Calculations with PBE in VASP gave the density of states near the Fermi level and maximum shift of a host atom of the 15 point defects in crystals that contain zirconium listed here.

```
crystal	crystal structure	defect	DOS within 0.4 eV of the Fermi level (states/eV per atom)	max. shift of a host atom (Å)
ZrHfH4	C2/m	Hf-on-Zr antisite, cell of 24 atoms	0.2	0.027
Zr4HfN5	R-3m	Hf-on-Zr antisite (site 1 of 2), cell of 30 atoms	0.3	0.039
Zr4CuHg	P4/mmm	Cu vacancy, cell of 23 atoms	0.9	0.061
ZrHf7C8	P4/mmm	C vacancy (site 2 of 4), cell of 31 atoms	0.2	0.073
ZrRe2	P6_3/mmc	Re vacancy (site 2 of 2), cell of 35 atoms	0.9	0.074
ZrN	NiAs type	Zr vacancy, cell of 35 atoms	0.3	0.112
ZrTiN2	P4/mmm	Zr vacancy, cell of 31 atoms	0.4	0.119
Zr4CoAu	I422	Co-on-Au antisite, cell of 24 atoms	1.3	0.138
ZrTi3Si8	C222	Ti vacancy (site 1 of 2), cell of 23 atoms	0.4	0.144
Zr4MoC5	R-3m	Mo-on-Zr antisite (site 1 of 2), cell of 30 atoms	0.3	0.187
ZrSnTe	P4/nmm	Sn vacancy, cell of 23 atoms	0.4	0.204
ZrMoTe8	P422	Te-on-Mo antisite, cell of 40 atoms	0.3	0.270
ZrHfN2	P4/mmm	N interstitial, cell of 33 atoms	0.3	0.346
Zr3HfN4	I4/mmm	C interstitial, cell of 33 atoms	0.3	1.406
Zr2CS	P6_3/mmc	S interstitial, cell of 33 atoms	0.3	1.428
```

The largest maximum shift of a host atom was calculated for the S interstitial in Zr2CS, at 1.428 Å, and the smallest maximum shift of a host atom for the Hf-on-Zr antisite in ZrHfH4, at 0.027 Å. The maximum shift of a host atom and the density of states near the Fermi level showed no evident connection among these crystals. With a maximum shift of a host atom of 0.073 Å, the C vacancy in ZrHf7C8 was close to the Re vacancy in ZrRe2 (0.074 Å), but its density of states near the Fermi level of 0.2 states/eV per atom differed clearly from the 0.9 states/eV per atom of the Re vacancy in ZrRe2.